# Electron affinity, ionisation energy and band gap for a set of films that contain tellurium

This table covers 7 films that contain tellurium. For each, it gives the electron affinity, ionisation energy and band gap, calculated with PBE in Quantum ESPRESSO. Structural relaxation was done separately, with PBEsol.

```
crystal            crystal structure                    film  electron affinity (eV)  ionisation energy (eV)  band gap (eV)
Mg2TeSe(11-20)                     –  9 Å, Se at the surface                     3.4                   6.062           2.70
LiSbTe2(11-20)                  R-3m                   8.5 Å                     4.0                   4.598           0.61
Al2TeC(11-20)                    R3m                   5.4 Å                     4.2                   4.332           0.15
Sn2TeSe(11-20)                  R-3m                   8.7 Å                     3.9                   4.485           0.56
Na2Te(110)              antifluorite                  10.2 Å                     2.5                   4.671           2.14
MgTe(11-20)                        –  9 Å, Te at the surface                     3.2                   5.906           2.75
ZnCd2Te2Se(11-20)               P3m1                   8.8 Å                     3.9                   5.328           1.45
```

Al2TeC(11-20) has the largest electron affinity, 4.2 eV. Na2Te(110) has the smallest electron affinity, 2.5 eV. A trend links the two properties. When the band gap is larger, the electron affinity is usually smaller. An exception is Mg2TeSe(11-20). Its band gap of 2.70 eV is larger than the 2.14 eV of Na2Te(110). Its electron affinity of 3.4 eV is larger than the 2.5 eV of Na2Te(110).